## Table: ionisation energy and band gap, films with (010) faces

The table lists ionisation energy and band gap for 9 films with (010) faces, all calculated with PW91 in GPAW 26.7.0. Geometries: taken from a prior relaxation with PBE.

\begin{tabular}{lrrrr}
\hline
crystal & crystal structure & film & ionisation energy (eV) & band gap (eV) \\
\hline
MgBe3O4(010) & Cm & 7.1 Å & 5.84 & 3.86 \\
MgHf2O5(010) & Cmcm & 10.4 Å & 7.27 & 3.61 \\
MgSiN2(010) & Pna2\_1 & 16.2 Å & 5.52 & 3.02 \\
MgZnO2(010) & Pmc2\_1 & 17.0 Å & 6.40 & 2.06 \\
MgZnCd2Te4(010) & Cm & 9.2 Å & 5.47 & 1.71 \\
Al5Ga5In5As9P6(010) & – & 10 Å, P at the surface & 5.15 & 0.83 \\
AlGaInAs3(010) & – & 10 Å, As at the surface & 5.01 & 0.82 \\
Sc2GeTe2Se2(010) & Imm2 & 8.7 Å & 4.90 & 0.68 \\
GeSn2Te2Se(010) & P2\_1/m & 8.7 Å & 4.49 & 0.65 \\
\hline
\end{tabular}

Most crystals with a larger band gap have a higher ionisation energy too, but the trend is not strict. Compare MgBe3O4(010) with MgHf2O5(010): MgBe3O4(010) has the larger band gap (3.86 eV against 3.61 eV) but the lower ionisation energy (5.84 eV against 7.27 eV). For the 3 entries that contain oxygen, the mean ionisation energy comes to 6.50 eV, against 5.09 eV for the others. Of all entries, MgHf2O5(010) shows the highest ionisation energy (7.27 eV) and GeSn2Te2Se(010) the lowest (4.49 eV).